Calculated lattice parameter b and volume per atom are given for 6 crystals of space group Pm. The calculations were done with PBEsol in the unnamed code. The mean atomic mass is fixed by the formula. It is not obtained from the calculations.

```
crystal    b (Å)  mean atomic mass (u)  volume per atom (Å³)
Ga3BP2N2    2.70                 38.74                 14.07
Ga3BAs2N2   2.77                 49.73                 13.72
Ga3BSb2N2   2.82                 61.44                 16.51
FeCo3B4     3.03                 34.49                  7.56
In2Ag2SO3   3.41                 65.68                 15.59
In2Ag2S3O   3.67                 69.69                 19.97
```

When the crystals are compared, a larger volume per atom is usually matched by a higher mean atomic mass. One exception is Ga3BP2N2 compared with Ga3BAs2N2: Ga3BP2N2 has the larger volume per atom of the two (14.07 Å³ against 13.72 Å³), yet its mean atomic mass is lower (38.74 u against 49.73 u).

For Ga3BP2N2 14.07 Å³, Ga3BAs2N2 13.72 Å³, Ga3BSb2N2 16.51 Å³, a single element moves down its group. The volume per atom does not follow a single direction. Of all entries, the volume per atom of In2Ag2S3O is largest (19.97 Å³). That of FeCo3B4 is smallest (7.56 Å³).